**Data for crystals of space group I-4: effective electron mass, formation energy, density and minimum direct gap**

This table holds calculated effective electron mass, formation energy, density and minimum direct gap for 8 crystals of space group I-4. I ran the calculations in the unnamed code at the PBEsol level.

| crystal | electron mass (mₑ) | formation energy (eV/atom) | density (g/cm³) | minimum direct gap (eV) |
|---|---|---|---|---|
| LiH2N | 0.55 | -0.560 | 1.24 | 3.464 |
| NaH2N | 0.47 | -0.394 | 1.32 | 2.053 |
| KH2N | 0.58 | -0.378 | 1.18 | 1.866 |
| AlIn2BN4 | 0.21 | -0.513 | 6.05 | 1.489 |
| ZnSiPbSe4 | 0.71 | -0.390 | 5.19 | 1.417 |
| MgCdSn2P4 | 0.09 | -0.196 | 4.15 | 0.853 |
| SrCdSn2P4 | 0.07 | -0.213 | 4.22 | 0.329 |
| AlGaAu2S4 | 0.08 | -0.493 | 6.24 | 0.303 |

In most pairs of crystals, the one with the higher density has the smaller minimum direct gap. The tendency does not hold for AlIn2BN4 and MgCdSn2P4. The density of AlIn2BN4 is higher (6.05 g/cm³ against 4.15 g/cm³), but its minimum direct gap (1.489 eV) is larger than that of MgCdSn2P4 (0.853 eV). For the crystals that contain hydrogen, 3 in all, the minimum direct gap averages 2.461 eV, while the others average 0.878 eV. In this table the largest minimum direct gap belongs to LiH2N, with 3.464 eV, and the smallest minimum direct gap to AlGaAu2S4, with 0.303 eV.